The table lists the maximum zone-centre phonon frequency without LO shift, volume per atom, minimum optical phonon frequency and density of 9 crystals that contain carbon, calculated with SevenNet-l3i5 in SevenNet.

\begin{tabular}{lrrrrr}
\hline
crystal & structure & max. phonon at Γ, no LO shift (cm⁻¹) & volume per atom (Å³) & min. optical phonon at Γ (cm⁻¹) & density (g/cm³) \\
\hline
Si4SnC5 & P3m1 & 880 & 11.60 & 97 & 4.2 \\
Cr2Al2C3 & C2/m & 707 & 10.24 & 189 & 4.5 \\
SiCO4 & F-43m & 1294 & 13.49 & -195 & 2.1 \\
TaWC2 & P-3m1 & 516 & 11.38 & 65 & 14.2 \\
Hf2AlW2C3 & P-3m1 & 696 & 13.53 & -172 & 12.1 \\
Si2Ge3Sn2C & Cmm2 & 729 & 21.97 & 54 & 4.9 \\
Ti2NbCN2 & I4mm & 692 & 10.28 & 152 & 6.2 \\
TiTaC & P3m1 & 641 & 13.70 & 183 & 9.7 \\
VW3CN3 & P3m1 & 750 & 10.11 & -26 & 13.5 \\
\hline
\end{tabular}

In most cases, the crystal with the higher density has the lower maximum zone-centre phonon frequency without LO shift. Counterexample: VW3CN3 and Ti2NbCN2. Density: 13.5 g/cm³ and 6.2 g/cm³. Maximum zone-centre phonon frequency without LO shift: 750 cm⁻¹ and 692 cm⁻¹. So VW3CN3 has the higher density and yet the higher maximum zone-centre phonon frequency without LO shift. Of the crystals, 3 contain tungsten. Their mean density is 13.3 g/cm³, against 5.3 g/cm³ for the others.

Negative entries in the phonon table denote imaginary frequencies. Their presence shows that the structure is not stable in this form.